Calculations with PBE+D3(BJ) in CP2K supply the density, formation energy and band gap of the 11 crystals of three elements gathered in the following table. Mean atomic masses are taken from the formula rather than from the calculations.

| crystal | structure | mean atomic mass (u) | density (g/cm³) | formation energy (eV/atom) | band gap (eV) |
|---|---|---|---|---|---|
| In4Bi3Sb | Pmma | 151.00 | 8.55 | 0.00 | 0.0 |
| LiBiI4 | C2/m | 120.59 | 5.49 | -1.04 | 2.0 |
| Ga5InTe6 | Cm | 102.42 | 5.49 | -0.32 | 0.7 |
| Ag3SI | R3 | 96.51 | 7.03 | -0.19 | 0.5 |
| GeSn2C | P-4m2 | 80.52 | 6.00 | 0.70 | 0.0 |
| As2P5I3 | Cm | 68.54 | 4.26 | 0.00 | 0.0 |
| Ga3SbP2 | Imm2 | 65.48 | 4.73 | -0.30 | 0.6 |
| AlGa2As3 | P3m1 | 65.20 | 4.69 | -0.36 | 0.7 |
| Al2SbAs | P3m1 | 62.66 | 4.01 | -0.22 | 0.3 |
| Cu2SeS | P3m1 | 59.53 | 5.54 | -0.13 | 0.0 |
| Ge2N2O | Cmc2_1 | 37.85 | 4.53 | -0.48 | 2.6 |

As a rule, the formation energy tends to be lower where the band gap is larger. One exception is Ag3SI: its band gap is larger than that of Al2SbAs (0.5 eV against 0.3 eV), yet its formation energy, -0.19 eV/atom, is higher than that of Al2SbAs, -0.22 eV/atom.

Band gaps calculated with PBE+D3(BJ) are usually smaller than measured ones.